Point defects in crystals that contain silicon: calculated maximum gap near the Fermi level and change in volume per atom

The table below lists the maximum gap near the Fermi level and change in volume per atom of 9 point defects in crystals that contain silicon, all calculated with PBE in Quantum ESPRESSO 7.5.

```
crystal,crystal structure,defect,max. gap near the Fermi level (eV),change in volume (%)
SiC,R3m,4.76% N,1.568,-0.566
Si7Ge5,P3m1,"P-doped, cell of 36 atoms",0.388,-0.239
SiSnC2,P6_3mc,"N-doped, cell of 32 atoms",0.305,0.039
SiGe3O8,P2/m,3.12% N,0.996,0.464
SiGe,Pm,8.33% Sb,0.485,2.248
Si6GeC5,P31m,"Sn-doped, cell of 36 atoms",1.391,2.309
Si2GeN4,P1,"Sb-doped, cell of 28 atoms",1.922,2.833
Si3N4,P6_3/m,"S-doped, cell of 42 atoms",3.376,3.020
LuNbSi2O8,I-4m2,"In-doped, cell of 48 atoms",3.162,3.418
```

- A larger change in volume per atom tended to go with a larger maximum gap near the Fermi level in this set.
- The tendency did not hold for SiGe with 8.33% Sb and SiC with 4.76% N. Although the change in volume per atom of SiGe with 8.33% Sb was larger (2.248 %, compared with −0.566 %), its maximum gap near the Fermi level came out smaller (0.485 eV, compared with 1.568 eV).
- In this set, the change in volume per atom was largest for In-doped LuNbSi2O8, with 3.418 %, and smallest for SiC with 4.76% N, with −0.566 %.
- Splitting the table gave a mean change in volume per atom of 0.594 % for the 3 crystals that contain carbon and of 1.957 % for the rest.